This table holds 11 films with (11-20) faces. Its columns give the electron affinity and band gap. All values came from PW91 calculations in GPAW. A prior relaxation with PBE supplied the crystal structures.

\begin{tabular}{lrrrr}
\hline
crystal & crystal structure & film & electron affinity (eV) & band gap (eV) \\
\hline
PdPtTe2(11-20) & R3m & 4.0 Å & 5.0 & 0.2 \\
Si3Ge4C(11-20) & P3m1 & 7.6 Å & 4.4 & 0.3 \\
CdSiAs2(11-20) & – & 8 Å, As at the surface & 4.5 & 0.3 \\
SrAuBi(11-20) & P6\_3/mmc & 9.8 Å & 3.5 & 0.4 \\
AlGaAsN(11-20) & R3m & 7.1 Å & 4.1 & 0.8 \\
In2AsP(11-20) & R3m & 8.6 Å & 4.1 & 1.0 \\
Ga2PN(11-20) & P3m1 & 5.3 Å & 4.5 & 1.0 \\
GaAlP2(11-20) & P3m1 & 5.8 Å & 4.5 & 1.2 \\
ZnCd2Te3(11-20) & P3m1 & 9.2 Å & 3.9 & 1.4 \\
MgZnSe2(11-20) & P3m1 & 4.1 Å & 3.2 & 3.1 \\
MgZn3Se2S2(11-20) & P3m1 & 4.0 Å & 3.2 & 3.1 \\
\hline
\end{tabular}

A larger electron affinity generally went with a smaller band gap. This was a tendency, not a strict rule. An exception appeared with GaAlP2(11-20). Its electron affinity of 4.5 eV exceeded the 3.5 eV of SrAuBi(11-20). Its band gap of 1.2 eV was nonetheless larger than that of SrAuBi(11-20), which was 0.4 eV. Ga2PN(11-20) and Si3Ge4C(11-20) also broke the trend. The electron affinity of Ga2PN(11-20) was 4.5 eV, and that of Si3Ge4C(11-20) was 4.4 eV. So Ga2PN(11-20) had the larger electron affinity. Even so, its band gap of 1.0 eV was larger than the 0.3 eV of Si3Ge4C(11-20). The 3 crystals that contain zinc had a mean electron affinity of 3.4 eV. The others averaged 4.3 eV.